The following table collects volume per atom and density for 8 crystals of three elements. These are calculated values, obtained with PBEsol using VASP. We should keep in mind that the mean atomic mass is taken from the formula. It is not a calculated result.

| crystal | mean atomic mass (u) | volume per atom (Å³) | density (g/cm³) |
|---|---|---|---|
| AlIn3Pt2 (Cmmm) | 126.93 | 20.483 | 10.3 |
| AuPdSn (I4/mmm) | 140.70 | 18.496 | 12.6 |
| NaAlS2 (I4_1/amd) | 28.52 | 17.855 | 2.7 |
| Ga2In3N5 (Cm) | 55.39 | 13.721 | 6.7 |
| NiReP (half-Heusler) | 91.96 | 13.547 | 11.3 |
| Ni8SiGe3 (Imm2) | 59.63 | 11.233 | 8.8 |
| ZrGeO4 (P4/mmm) | 37.98 | 10.109 | 6.2 |
| TiV3O8 (Pmmm) | 27.39 | 9.844 | 4.6 |

Among the crystals in the table, AuPdSn has the highest density (12.6 g/cm³), and NaAlS2 has the lowest density (2.7 g/cm³). There is a tendency in the table for the density to be higher where the mean atomic mass is higher. The tendency is not without exceptions. Compare AlIn3Pt2 with NiReP: the mean atomic mass of AlIn3Pt2, 126.93 u, is higher than the 91.96 u of NiReP, and yet the density of AlIn3Pt2, 10.3 g/cm³, is lower than that of NiReP, 11.3 g/cm³. Why is AlIn3Pt2 the less dense crystal when its atoms are heavier? Density equals the mean atomic mass divided by the volume per atom, and in AlIn3Pt2 each atom has more room: 20.483 Å³ compared with 13.547 Å³ for NiReP. That accounts for it.